A table of effective hole mass, mean nearest-neighbour distance and minimum direct gap for crystals of space group Imm2 that contain selenium

We begin with a table of 8 crystals of space group Imm2 that contain selenium. It shows the effective hole mass, mean nearest-neighbour distance and minimum direct gap of each crystal, calculated in CP2K 2026.2 with LDA.

```json
[
  {"crystal": "ZnCd2Te2Se", "hole mass (mₑ)": 0.131, "mean nearest-neighbour distance (Å)": 2.6292, "minimum direct gap (eV)": 0.54},
  {"crystal": "Cd5TeSeS3", "hole mass (mₑ)": 0.153, "mean nearest-neighbour distance (Å)": 2.5685, "minimum direct gap (eV)": 0.35},
  {"crystal": "Mg3Se2S", "hole mass (mₑ)": 0.904, "mean nearest-neighbour distance (Å)": 2.4853, "minimum direct gap (eV)": 2.45},
  {"crystal": "Mo2Se3S", "hole mass (mₑ)": 0.828, "mean nearest-neighbour distance (Å)": 2.4671, "minimum direct gap (eV)": 1.08},
  {"crystal": "ZnCd4Se2S3", "hole mass (mₑ)": 0.211, "mean nearest-neighbour distance (Å)": 2.4526, "minimum direct gap (eV)": 0.58},
  {"crystal": "Zn5Te2Se2S", "hole mass (mₑ)": 0.208, "mean nearest-neighbour distance (Å)": 2.4405, "minimum direct gap (eV)": 0.98},
  {"crystal": "Zn3Se2S", "hole mass (mₑ)": 0.247, "mean nearest-neighbour distance (Å)": 2.3407, "minimum direct gap (eV)": 1.41},
  {"crystal": "Zn7SeS6", "hole mass (mₑ)": 0.377, "mean nearest-neighbour distance (Å)": 2.3054, "minimum direct gap (eV)": 1.76}
]
```

Of the crystals in the table, Mg3Se2S has the largest minimum direct gap, 2.45 eV, and Cd5TeSeS3 has the smallest, 0.35 eV. Broadly speaking, the effective hole mass increases with the minimum direct gap in this set, so that a larger minimum direct gap generally means a larger effective hole mass. Not every crystal fits this picture. For ZnCd2Te2Se the minimum direct gap is 0.54 eV, which is larger than the 0.35 eV of Cd5TeSeS3, but for Cd5TeSeS3 the effective hole mass is 0.153 mₑ, and that of ZnCd2Te2Se, 0.131 mₑ, is smaller. If we separate the 3 crystals that contain cadmium from the rest, we find an average minimum direct gap of 0.49 eV for this group and 1.54 eV for the remaining crystals.

Whether all of these crystals can be made is a question that calculations of this kind do not answer. Some of them exist only on paper.